**Calculated maximum atomic spin moment, volume per atom and formation energy of crystals that contain thallium**

We ran PBE calculations in VASP 6.6.1 on 12 crystals that contain thallium and collected their maximum atomic spin moment, volume per atom and formation energy in the table below. The mean atomic mass column is taken from the formula, not from any of the runs.

| crystal | max. spin moment of an atom (μB) | mean atomic mass (u) | volume per atom (Å³) | formation energy (eV/atom) |
|---|---|---|---|---|
| GdTl3 (Cu3Au type) | 6.77 | 192.6 | 27.8 | -0.25 |
| Cs2TlFeF6 (Fm-3m) | 4.14 | 64.0 | 20.6 | -2.41 |
| Mg2CrTl5B2 (P4/mbm) | 3.86 | 114.4 | 22.6 | 0.71 |
| Mg4MnTlCd (P-1) | 3.77 | 67.0 | 21.5 | 0.09 |
| LaCrTl6Ni2 (Pmmn) | 3.54 | 153.5 | 23.2 | 0.09 |
| MnTlO3 (R3c) | 3.30 | 61.5 | 11.6 | -1.15 |
| PrTl3 (Cu3Au type) | 2.17 | 188.5 | 28.7 | -0.34 |
| In3Tl4Co3 (Im-3m) | 1.14 | 133.9 | 22.1 | 0.23 |
| Cs2TlNiF6 (Fm-3m) | 0.96 | 64.3 | 18.9 | -2.20 |
| TlCoSb (Pna2_1) | 0.01 | 128.4 | 21.8 | 0.21 |
| TlNi2Sb (Cmc2_1) | 0.00 | 110.9 | 17.4 | 0.07 |
| Li6Tl3Ni2 (R-3m) | 0.00 | 70.2 | 16.3 | -0.12 |

Of all the entries, PrTl3 has the largest volume per atom, at 28.7 Å³, and MnTlO3 has the smallest, at 11.6 Å³. Crystals with a larger volume per atom tend to have a higher mean atomic mass as well, though this is a tendency and not a strict rule. Take Cs2TlFeF6 (volume per atom 20.6 Å³, mean atomic mass 64.0 u) and Li6Tl3Ni2 (volume per atom 16.3 Å³, mean atomic mass 70.2 u). The first has the larger volume per atom, but its mean atomic mass is lower, which goes against the trend. Another case is Mg4MnTlCd against TlNi2Sb. With 21.5 Å³, Mg4MnTlCd has a larger volume per atom than TlNi2Sb with 17.4 Å³, and still the mean atomic mass of Mg4MnTlCd, 67.0 u, is lower than that of TlNi2Sb, 110.9 u. The volume per atom barely differs between Mg4MnTlCd (21.5 Å³) and TlCoSb (21.8 Å³). The mean atomic mass does: 67.0 u against 128.4 u. Calculations of this kind do not tell us whether all of these crystals can be made, and some of them exist only on paper.